We calculated surface energy and mean nearest-neighbour distance for 11 films that contain oxygen. The runs used PET-MAD-S 1.6 in UPET. Results are in the table.

| crystal | crystal structure | film | surface energy (J/m²) | mean nearest-neighbour distance (Å) |
|---|---|---|---|---|
| SiO2(0001) | P3_221 | 11.0 Å | 2.53 | 1.589 |
| SiGeO4(110) | C222_1 | 10.2 Å | 1.24 | 1.650 |
| LiAlO2(001) | P4_12_12 | 4.7 Å | 1.82 | 1.727 |
| VO2(001) | rutile | 6.8 Å | 1.36 | 1.829 |
| TiWO4(001) | P2_1/c | 5.0 Å | 1.23 | 1.865 |
| CoSbO4(110) | Imma | 4.2 Å | 1.18 | 1.881 |
| Li2SnO3(100) | Cmc2_1 | 5.0 Å | 0.73 | 1.888 |
| InCuO2(11-20) | R-3m | 9.9 Å | 1.06 | 1.901 |
| CuAgO(100) | P4_322 | 4.4 Å | 0.84 | 1.912 |
| In2MoO6(001) | P4_2/mnm | 9.6 Å | 1.40 | 1.956 |
| ZrO2(010) | P2_1/c | 5.2 Å | 2.53 | 1.972 |

No clear link between the surface energy and the mean nearest-neighbour distance appears in these results.